# Calculated maximum gap near the Fermi level, outward shift of the neighbours and defect formation energy for point defects in crystals that contain gallium

For 11 point defects in crystals that contain gallium, we calculated the maximum gap near the Fermi level, outward shift of the neighbours and defect formation energy with r2SCAN, using the unnamed code. The results are collected in the following table.

```
crystal     crystal structure                                               defect  max. gap near the Fermi level (eV)  mean outward shift of neighbours (Å)  defect formation energy (eV)
AlGaO3                    R32                  Al-on-Ga antisite, cell of 40 atoms                                5.05                                 −0.05                        −3.085
AlGaIn2N4                P3m1                  Al-on-Ga antisite, cell of 32 atoms                                1.10                                 −0.05                        −1.803
GaInO3                    R32                  Ga-on-In antisite, cell of 40 atoms                                2.29                                 −0.12                        −0.542
GaInSe2                     –           In-on-Ga antisite, sheet, cell of 48 atoms                                1.99                                  0.16                        −0.016
AlGaInSb2P             C222_1                   Sb-on-P antisite, cell of 24 atoms                                0.60                                  0.19                         0.512
YSc2Ga2N5                R-3m  N vacancy (next to 3 Ga and 3 Sc), cell of 29 atoms                                0.81                                  0.08                         3.138
Al4GaP5                  Imm2  P vacancy (next to 3 Al and 1 Ga), cell of 29 atoms                                0.77                                 −0.19                         4.479
Sc2GaIn2N5                 Cm    In-on-Sc antisite (site 1 of 2), cell of 30 atoms                                1.93                                  0.03                         4.532
Mg2Al3GaO8               R-3m                  Ga-on-Mg antisite, cell of 28 atoms                                4.29                                  0.03                         4.701
MgGa2O4                  Imma  O vacancy (next to 3 Ga and 1 Mg), cell of 27 atoms                                1.87                                 −0.03                         5.414
Al3Ga2InN6                 Pm     N-on-Al antisite (site 3 of 3), cell of 24 atoms                                1.16                                  0.12                         9.116
```

Looking at the maximum gap near the Fermi level column, the values range from 0.60 eV for the Sb-on-P antisite in AlGaInSb2P up to 5.05 eV for the Al-on-Ga antisite in AlGaO3. There is no clear connection between the maximum gap near the Fermi level and the outward shift of the neighbours of these crystals. Among the entries, 4 crystals contain oxygen. Their maximum gap near the Fermi level averages 3.38 eV, and that of the other crystals 1.19 eV.

These are neutral defects. Their energies are calculated for atoms exchanged with the pure elements.